## Films with (110) faces that contain oxygen compared by electron affinity, mean nearest-neighbour distance and ionisation energy

The table below gives the electron affinity, mean nearest-neighbour distance and ionisation energy of 8 films with (110) faces that contain oxygen, calculated with PBEsol in the unnamed code.

```
crystal           crystal structure                    film  electron affinity (eV)  mean nearest-neighbour distance (Å)  ionisation energy (eV)
Ba3ZnN2O(110)                P4/mmm                  11.5 Å                   1.993                                 2.24                   2.351
Y2Si2O7(110)                   C2/m                  10.7 Å                   2.069                                 1.74                   6.351
HfO2(110)                    P2_1/c                   7.2 Å                   2.088                                 2.01                   6.071
Lu2Si2O7(110)                  C2/m                  10.6 Å                   2.525                                 1.73                   6.626
ThSiO4(110)                I4_1/amd                  10.1 Å                   2.818                                 1.76                   7.057
Th5Si5S4O16(110)                  –  13 Å, S at the surface                   3.869                                 1.83                   5.951
TiO2(110)                  I4_1/amd                   9.3 Å                   4.464                                 1.86                   6.739
BSbO4(110)                 I4_1/amd                   6.7 Å                   6.593                                 1.60                   8.061
```

You will see that ionisation energy and electron affinity tend to rise together: where the ionisation energy is higher, the electron affinity is mostly larger as well. A counterexample is Y2Si2O7(110), which has a higher ionisation energy than Th5Si5S4O16(110) (6.351 eV against 5.951 eV) and still an electron affinity that is smaller (2.069 eV against 3.869 eV). If we sort the table by electron affinity, BSbO4(110) comes out on top with 6.593 eV and Ba3ZnN2O(110) at the bottom with 1.993 eV.